### Crystals of space group R-3m: densities

I calculated the densities of 16 crystals of space group R-3m with r2SCAN in VASP, and the table below lists the results. I took the mean atomic mass from the formula, not from the calculations.

\begin{tabular}{lrr}
\hline
crystal & density (g/cm³) & mean atomic mass (u) \\
\hline
KPb3 & 8.12 & 165.17 \\
AgBiSe2 & 7.94 & 118.70 \\
HgAsSe2 & 7.76 & 108.36 \\
HfNi3 & 11.76 & 88.64 \\
HgSn3S4 & 6.05 & 85.62 \\
Sc2GeTe2Se2 & 4.55 & 82.24 \\
Ta3Nb2C5 & 11.63 & 78.87 \\
In4AsP3 & 6.11 & 78.39 \\
BaZrN2 & 6.69 & 64.14 \\
ZrNb3C4 & 7.35 & 52.25 \\
SrZrN2 & 5.88 & 51.71 \\
Cs4MnNi3F12 & 5.10 & 49.53 \\
Sr3Tc2O8 & 5.01 & 44.99 \\
GeC & 5.70 & 42.32 \\
YAlN2 & 5.24 & 35.98 \\
K2CaC2O6 & 2.62 & 21.66 \\
\hline
\end{tabular}

The mean atomic mass and the density tend to rise together in this table, although a few rows break the pattern. I note Sc2GeTe2Se2 as an exception. Against SrZrN2, it has the higher mean atomic mass (82.24 u against 51.71 u), while its density is lower (4.55 g/cm³ against 5.88 g/cm³). For Sc2GeTe2Se2 the volume per atom is 30.025 Å³, against 14.617 Å³ for SrZrN2. This is why Sc2GeTe2Se2 is less dense, even with its heavier atoms. The mean atomic mass hardly separates Ta3Nb2C5 from In4AsP3 (78.87 u against 78.39 u), while the density does: 11.63 g/cm³ against 6.11 g/cm³. A caveat: calculations of this kind don't show which of these crystals can be made, and a few exist only in theory.